The table below lists the transverse speed of sound and shear modulus of 18 crystals that contain antimony, calculated with GFN1-xTB in tblite 0.8.0.

| crystal | transverse speed of sound (km/s) | shear modulus (GPa) |
|---|---|---|
| Al7SbAs2P4 (Cm) | 3.17 | 31.9 |
| In4SbP3 (I-42m) | 1.92 | 18.4 |
| Al2Ga4SbAs5 (P3m1) | 2.01 | 19.2 |
| Ga5SbAs4 (Cm) | 2.33 | 27.9 |
| Ga4SbAsP2 (Cm) | 2.62 | 31.2 |
| B5SbP4 (Imm2) | 5.58 | 121.7 |
| Al2Ga2SbP3 (Amm2) | 3.00 | 33.4 |
| AlGa4SbAs4 (R3m) | 2.26 | 25.1 |
| Al3GaSbAs3 (R3m) | 2.35 | 24.7 |
| B6SbAsP4 (C222) | 5.41 | 121.7 |
| Ga5SbAs3P (R3m) | 2.31 | 26.0 |
| Ga6In2SbAsP6 (P1) | 2.66 | 31.8 |
| B4SbAsP2 (Cm) | 4.97 | 116.4 |
| B4SbAs2P (R3m) | 4.66 | 114.6 |
| AlGa3SbP3 (Amm2) | 2.89 | 33.4 |
| Ga4SbP3 (Amm2) | 2.78 | 33.2 |
| Ga5SbAs4 (Imm2) | 2.34 | 27.9 |
| Al6SbAs4P (Cm) | 2.68 | 27.8 |

- Taking separately the 4 crystals that contain boron, one finds a mean shear modulus of 118.6 GPa for them and of 28.0 GPa for the rest.
- The data suggest a general tendency: where the transverse speed of sound is higher, the shear modulus is usually higher too.
- Al7SbAs2P4 and AlGa3SbP3 go against this tendency. Al7SbAs2P4 has the higher transverse speed of sound of the two (3.17 km/s against 2.89 km/s). Yet its shear modulus is lower: 31.9 GPa against 33.4 GPa.